# Point defects in crystals that contain nitrogen: distance to the site's neighbours, change in volume per atom and density of states near the Fermi level

The table below lists the distance to the site's neighbours, change in volume per atom and density of states near the Fermi level of 15 point defects in crystals that contain nitrogen, all calculated with PBE in VASP 6.6.1.

```
crystal     crystal structure                                         defect  mean distance to neighbours (Å)  change in volume (%)  DOS within 0.4 eV of the Fermi level (states/eV per atom)
Zr3MoN4                 P-6m2                     Ti-doped, cell of 32 atoms                             2.22                 -1.28                                                      0.542
TiN                 rock salt                      V-doped, cell of 32 atoms                             2.12                 -0.55                                                      0.439
TaWCN                    Pmm2                                       12.5% Nb                             2.25                 -0.02                                                      0.105
Zr2HfN3                 P-3m1                                       12.5% Na                             2.35                  0.09                                                      0.298
TiCrN2                 P4/mmm                                       12.5% Fe                             2.15                  0.11                                                      0.397
Zr3HfTi2N6               Amm2                                        8.33% O                             2.33                  0.18                                                      0.387
ZrHfN2                   C2/m                                        12.5% O                             2.35                  0.21                                                      0.316
Hf2TiCN2                 P3m1                                       8.33% Zr                             2.30                  0.22                                                      0.290
Ti5CN4                   I4/m                     Mo-doped, cell of 30 atoms                             2.18                  0.25                                                      0.399
Hf4C3N                   R-3m                                       6.25% Zr                             2.34                  0.27                                                      0.153
TaNbN2                   Pmm2  25% Sb, −1% biaxial strain in the (010) plane                             2.35                  1.48                                                      0.128
Zr3N2                    R-3c                                       8.33% Sn                             2.63                  1.95                                                      0.470
MoN                  P6_3/mmc                     Sb-doped, cell of 32 atoms                             2.40                  2.84                                                      0.428
Ta2WMoN4                P-6m2                     Pb-doped, cell of 32 atoms                             2.39                  3.17                                                      0.396
TiMo3N2                  Imm2                                       16.7% In                             2.34                  4.93                                                      0.579
```

Crystals with a larger change in volume per atom tend to have a larger distance to the site's neighbours as well, though the trend is not strict. This does not hold for Mo-doped Ti5CN4 and Zr2HfN3 with 12.5% Na: the change in volume per atom of Mo-doped Ti5CN4 is larger (0.25 % compared with 0.09 %), but its distance to the site's neighbours is smaller, 2.18 Å against 2.35 Å.

The change in volume per atom spans from -1.28 % for Ti-doped Zr3MoN4 up to 4.93 % for TiMo3N2 with 16.7% In. Averaged over the 4 entries that contain molybdenum, the change in volume per atom is 2.42 %, while the remaining crystals average 0.38 %.